# Table of density of states near the Fermi level and work function for films with (110) faces

The 16 films with (110) faces below are listed with their density of states near the Fermi level and work function, computed by PBE in GPAW. Before the calculations reported here, each structure was relaxed using PBEsol.

\begin{tabular}{lrrrr}
\hline
crystal & crystal structure & film & DOS within 0.2 eV of the Fermi level (states/eV per atom) & work function (eV) \\
\hline
TaNb3(110) & Fm-3m & 9.3 Å & 1.317 & 4.58 \\
HfCu(110) & CsCl type & 9.0 Å & 1.174 & 3.88 \\
AgSe(110) & zinc blende & 12.4 Å & 0.919 & 5.81 \\
W(110) & bcc & 13.4 Å & 0.612 & 4.81 \\
HfRu(110) & CsCl type & 11.3 Å & 0.588 & 4.33 \\
Al3Ni5Sn2(110) & – & 10 Å, Sn at the surface & 0.545 & 4.14 \\
AlNi(110) & – & 10 Å, Al at the surface & 0.498 & 4.76 \\
Ru2SiGe(110) & P4/mmm & 8.3 Å & 0.457 & 4.82 \\
PtSn4(110) & Ccce & 11.2 Å & 0.438 & 4.06 \\
CuSn4(110) & Ccce & 5.6 Å & 0.400 & 4.23 \\
CdSe(110) & rock salt & 6.0 Å & 0.347 & 4.84 \\
AlPd(110) & CsCl type & 12.9 Å & 0.346 & 4.75 \\
Li2AlAg(110) & F-43m & 4.4 Å & 0.322 & 3.27 \\
HfC(110) & rock salt & 9.8 Å & 0.316 & 3.51 \\
Zn2PdPt(110) & Pmmm & 8.7 Å & 0.314 & 4.80 \\
AlCu(110) & P4/mmm & 15.8 Å & 0.303 & 4.50 \\
\hline
\end{tabular}

The data show no systematic dependence of density of states near the Fermi level on work function.